**Results for arsenic-doped crystals that contain selenium: substitution energy, distance to the site's neighbours and change in volume per atom**

For 18 arsenic-doped crystals that contain selenium, the substitution energy, distance to the site's neighbours and change in volume per atom were calculated with r2SCAN, using the unnamed plane-wave code. The results are given in the table below.

```
crystal      crystal structure                      defect  substitution energy (eV)  mean distance to neighbours (Å)  change in volume (%)
In5AgSe4S4               P-42m  As-doped, cell of 28 atoms                       1.5                            2.572                 −0.63
CdSe                 rock salt  As-doped, cell of 54 atoms                       2.0                            2.799                 −0.06
CuRh2Se4                spinel  As-doped, cell of 28 atoms                       0.4                            2.406                 −0.62
GeSnSeS3                    P1  As-doped, cell of 36 atoms                       1.4                            2.521                 −0.22
Mg2Pb4Se3S3                 Cm  As-doped, cell of 24 atoms                       1.8                            2.949                 −0.01
CuAg2PSe4                  I-4  As-doped, cell of 40 atoms                       0.3                            2.386                  0.88
Pb3SeS2                 I4/mmm  As-doped, cell of 30 atoms                       1.8                            2.978                 −0.21
Li2Se             antifluorite  As-doped, cell of 48 atoms                       3.3                            2.611                  0.39
CdCu2SnSe4               I-42m  As-doped, cell of 32 atoms                       1.1                            2.467                 −0.25
ZnHg3Se2S2                Pmm2  As-doped, cell of 32 atoms                       1.5                            2.504                 −0.37
Mg2Zn2HgSe5              I-4m2  As-doped, cell of 50 atoms                       3.2                            2.563                  0.16
PtSe                  P4_2/mmc  As-doped, cell of 32 atoms                       0.8                            2.408                 −0.14
KNaSe             half-Heusler  As-doped, cell of 24 atoms                       3.2                            3.213                  1.12
ZnAg2GeSe4                 I-4  As-doped, cell of 32 atoms                       1.4                            2.479                 −0.22
Ga2Se2S                   Imm2  As-doped, cell of 45 atoms                       1.8                            2.413                 −0.28
Cd5Te2SeS2                 R3m  As-doped, cell of 30 atoms                       1.3                            2.577                 −1.72
CdCu2GeSe4               I-42m  As-doped, cell of 32 atoms                       1.0                            2.419                 −0.14
Sb4Te4SeS                   P1  As-doped, cell of 30 atoms                       0.6                            2.748                 −2.65
```

The distance to the site's neighbours is largest for As-doped KNaSe, at 3.213 Å, and smallest for As-doped CuAg2PSe4, at 2.386 Å. The substitution energy broadly follows the distance to the site's neighbours: where the distance to the site's neighbours is larger, the substitution energy is mostly higher too. The tendency does not hold for every pair. For As-doped Sb4Te4SeS, the distance to the site's neighbours is larger than for As-doped Ga2Se2S (2.748 Å and 2.413 Å), but the substitution energy is lower (0.6 eV and 1.8 eV). Separating the 4 crystals that contain copper from the rest gives a mean distance to the site's neighbours of 2.420 Å for the former and 2.667 Å for the latter.

Only neutral defects are treated here, and the energies assume that atoms are exchanged with the pure elements.